For 13 crystals of space group P-3m1, the table gives the volume per atom and density of states at the Fermi level, all calculated in VASP 6.6.1 at the PBEsol level.

```
crystal     volume per atom (Å³)  DOS at the Fermi level (states/eV per atom)
Al2Mo4CO                  12.813                                          0.8
TiWCN                     10.113                                          0.7
Ti4Al2PC                  14.926                                          0.6
Ti4Al2CN                  13.255                                          0.5
ZnGa2Ni                   15.458                                          0.5
Hf4Al2CO                  15.703                                          0.4
ZnNiSn2                   18.687                                          0.4
CdCu2SnO4                 14.473                                          0.4
TlIr2Si2                  16.810                                          0.3
TiNbPb2Se6                24.006                                          0.2
Ca2TiNbSe6                23.391                                          0.2
Sr2TiNbSe6                24.062                                          0.2
Ba2TiNbS6                 22.380                                          0.1
```

Among these, Al2Mo4CO has the highest density of states at the Fermi level (0.8 states/eV per atom) and Ba2TiNbS6 has the lowest density of states at the Fermi level (0.1 states/eV per atom). In most cases, the crystals with a higher density of states at the Fermi level show a smaller volume per atom. ZnGa2Ni doesn't follow this tendency: its density of states at the Fermi level is higher than that of CdCu2SnO4 (0.5 states/eV per atom against 0.4 states/eV per atom), yet its volume per atom is larger (15.458 Å³ against 14.473 Å³). TiNbPb2Se6 and Ba2TiNbS6 also go against the trend. TiNbPb2Se6 has the higher density of states at the Fermi level (0.2 states/eV per atom against 0.1 states/eV per atom), yet its volume per atom is larger (24.006 Å³ against 22.380 Å³). The 4 crystals that contain niobium have a mean density of states at the Fermi level of 0.2 states/eV per atom, the others one of 0.5 states/eV per atom.